Change in volume per atom and distance to the site's neighbours, computed for point defects in crystals that contain lithium

Values of change in volume per atom and distance to the site's neighbours for 12 point defects in crystals that contain lithium are given below. They were computed with GPAW using PBEsol.

```
crystal     crystal structure                      defect  change in volume (%)  mean distance to neighbours (Å)
LiAg3                  I4/mmm                    16.7% Ni                -5.963                           2.7603
Li3In                   Fm-3m  Mn-doped, cell of 32 atoms                -2.305                           2.8407
Li3Zn                   Fm-3m  As-doped, cell of 32 atoms                -1.709                           2.6496
Li3LaMn2               P6/mmm  Lu-doped, cell of 36 atoms                -1.546                           2.9221
LiBeCuIr                F-43m                      25% Ni                -1.284                           2.3797
CaLiP                   P-62m  Zn-doped, cell of 27 atoms                -0.650                           2.9536
LiGa3              Cu3Au type  Hf-doped, cell of 32 atoms                -0.066                           2.8878
Li2Ga                    Cmcm  Zn-doped, cell of 36 atoms                -0.012                           2.8920
Li2Ag3Au3               P-6m2                    16.7% Ga                 0.425                           2.8421
LiGaAg2               Heusler  Cd-doped, cell of 32 atoms                 0.895                           2.7611
Li2Sn5                 P4/mbm  Ga-doped, cell of 28 atoms                 0.909                           3.1157
CaLi2ZrAs4               P4mm                      25% Mg                 1.718                           2.6643
```

There is no evident relation between change in volume per atom and distance to the site's neighbours among these crystals. Among the crystals listed, distance to the site's neighbours is largest for Ga-doped Li2Sn5 and smallest for LiBeCuIr with 25% Ni, with 3.1157 Å and 2.3797 Å respectively.